The table lists the mean nearest-neighbour distance and density of 10 crystals that contain tungsten, calculated with rVV10 in the unnamed plane-wave code. Unlike the other columns, the mean atomic mass comes from the formula, not from the calculations.

```
crystal       structure  mean nearest-neighbour distance (Å)  mean atomic mass (u)  density (g/cm³)
NbW2CN2              Pm                                2.066                  83.4           11.993
WO2                 R3m                                2.066                  71.9           10.213
WBrN              P-6m2                                2.395                  92.6            9.953
W2TeSe3            P3m1                                2.610                 122.0            8.970
WSeS              P-6m2                                2.508                  98.3            8.188
WMo3Te8            Pmm2                                2.765                 124.4            7.763
NbWTe2Se2          P3m1                                2.675                 115.0            7.704
NbWTeSe3           P3m1                                2.640                 106.9            7.580
W3SnSe4S4         P-6m2                                2.643                  92.9            7.307
Nb2WTe2Se2S2       P3m1                                2.633                  94.1            6.674
```

Ordered by mean nearest-neighbour distance, the crystals fall roughly into the same order of mean atomic mass. W3SnSe4S4 is an exception: its mean nearest-neighbour distance is larger than that of W2TeSe3 (2.643 Å against 2.610 Å), yet its mean atomic mass is lower (92.9 u against 122.0 u). With a mean nearest-neighbour distance of 2.610 Å, W2TeSe3 nearly matches Nb2WTe2Se2S2 at 2.633 Å, yet the mean atomic mass differs markedly, 122.0 u against 94.1 u.